# Shear modulus, band gap and Poisson's ratio for crystals of space group I4/mmm that contain sodium

Each of the 9 crystals of space group I4/mmm that contain sodium below appears with its shear modulus, band gap and Poisson's ratio, computed with PBEsol in the unnamed plane-wave code.

```
crystal       shear modulus (GPa)  band gap (eV)  Poisson's ratio
K2Na3F5                        22           5.83             0.25
K2Na3Cl5                       12           4.82             0.26
K2Na3Br5                       10           3.99             0.27
K2Na3I5                         7           3.53             0.28
Na2La2Si3O10                   90           2.76             0.26
K4Na2MnCl8                      8           2.43             0.31
K2Na4MnCl8                     10           2.36             0.28
K2Na2I2O                        8           1.43             0.30
Na                              3           0.00             0.34
```

- The band gap ranges from 0.00 eV for Na to 5.83 eV for K2Na3F5.
- There is a tendency for the band gap to be smaller where the Poisson's ratio is higher.
- One case against the tendency: K2Na3Br5, with a higher Poisson's ratio than Na2La2Si3O10 (0.27 against 0.26), has a band gap of 3.99 eV, which is larger than the 2.76 eV of Na2La2Si3O10.

Whether every crystal listed here can actually be made is not something these calculations reveal, and some are known only on paper.